Poisson's ratio, longitudinal speed of sound, band gap and estimated Vickers hardness of crystals that contain gallium

The table below lists the Poisson's ratio, longitudinal speed of sound, band gap and estimated Vickers hardness of 7 crystals that contain gallium, calculated with PBEsol in the unnamed code.

| crystal | Poisson's ratio | longitudinal speed of sound (km/s) | band gap (eV) | estimated Vickers hardness (GPa) |
|---|---|---|---|---|
| Ga6PN5 (P31m) | 0.263 | 7.03 | 1.30 | 14 |
| Al2Ga4As3P3 (C2) | 0.253 | 5.75 | 1.30 | 7 |
| Al2Ga4PN5 (C2) | 0.268 | 7.63 | 0.95 | 13 |
| Ga3InAs2P2 (Pm) | 0.260 | 5.07 | 0.54 | 6 |
| AlGaSbP (P222_1) | 0.262 | 5.20 | 0.35 | 6 |
| AlGa2InSb4 (Pmm2) | 0.269 | 4.04 | 0.15 | 4 |
| Ga6As5N (P31m) | 0.258 | 5.07 | 0.00 | 7 |

A higher estimated Vickers hardness mostly went together with a higher longitudinal speed of sound. Ga6As5N and AlGaSbP went against this trend. Ga6As5N had the higher estimated Vickers hardness of the two (7 GPa against 6 GPa), yet its longitudinal speed of sound was lower: 5.07 km/s against 5.20 km/s. The longitudinal speed of sound ranged from 4.04 km/s for AlGa2InSb4 to 7.63 km/s for Al2Ga4PN5.